### Calculated net spin moments per atom for crystals that contain chromium

For 10 crystals that contain chromium, the net spin moments per atom were calculated with PBE, using FLEUR MaX-R8.1. The results are collected in the table that follows. The geometries were not optimised in these calculations but taken from an earlier relaxation with PBEsol. The mean atomic mass in the table is not a result of the calculations. It follows directly from the chemical formula.

```
crystal,net moment per atom (μB),mean atomic mass (u)
CrFeSb2 (P-3m1),0.64,87.84
Hf2CrN3 (C2/m),0.19,75.17
TaCrC2 (P4/mmm),0.51,64.24
Sr2CrAuO4 (P4/mmm),0.49,61.03
Mn3Zn4Cr (P4/mmm),1.43,59.79
CrMo2N3 (R-3),0.13,47.65
ZrCrN2 (P-6m2),0.43,42.81
Rb2KCrF6 (Fm-3m),0.30,37.60
CrBe2Co (Heusler),0.68,32.24
CrO2 (fluorite),0.67,28.00
```

The net spin moment per atom ranges from 0.13 μB for CrMo2N3 to 1.43 μB for Mn3Zn4Cr. Within this set, net spin moment per atom and mean atomic mass vary without an evident link. Those 3 crystals that contain nitrogen average 0.25 μB in net spin moment per atom, while the remaining ones average 0.67 μB.